Calculations with PET-OMat-S in UPET provide the distance to the site's neighbours and change in volume per atom of the 18 point defects in crystals that contain oxygen gathered in the table below.

```
crystal,crystal structure,defect,mean distance to neighbours (Å),change in volume (%)
KNbO3,Amm2,"Sr-doped, cell of 30 atoms",2.8233,-2.433
TaNbO5,Cm,"Ti-doped, cell of 28 atoms",2.0120,-1.244
Zr3HfO8,I-42m,"Nb-doped, cell of 48 atoms",1.9427,-0.623
SbO2,C2/c,"Te-doped, cell of 36 atoms",2.0543,-0.617
ZnCdO2,P3m1,25% N,2.0945,-0.610
Ta3SbO10,Pm,5% N,2.0326,0.079
LuYSi2O7,C2,4.76% N,1.7007,0.233
CaFeP2O7,P-1,"Si-doped, cell of 44 atoms",1.6432,0.342
VInO3,R32,4.17% F,2.1375,0.707
ZrO2,Pca2_1,"N-doped, cell of 24 atoms",2.1788,0.715
SiGe3O8,P2/m,6.25% N,1.8924,0.845
PbTiO3,P4mm,"5.56% N, +0.5% biaxial strain in the (001) plane",1.7810,1.145
Ge2N2O,Cmc2_1,"In-doped, cell of 40 atoms",2.0765,1.694
ZrCdB2O6,R-3,"Si-doped, cell of 40 atoms",1.5798,1.847
SiO2,rutile,"Ir-doped, cell of 48 atoms",1.9579,2.389
Ca2SnO4,Pbam,"Bi-doped, cell of 28 atoms",2.2783,2.432
ZrHfSi2O8,I-4m2,25% Ga,1.8304,3.141
AlAgSiO4,I-4,"Sn-doped, cell of 35 atoms",2.0632,3.367
```

As far as this set of crystals is concerned, the change in volume per atom gives no clear indication of the distance to the site's neighbours.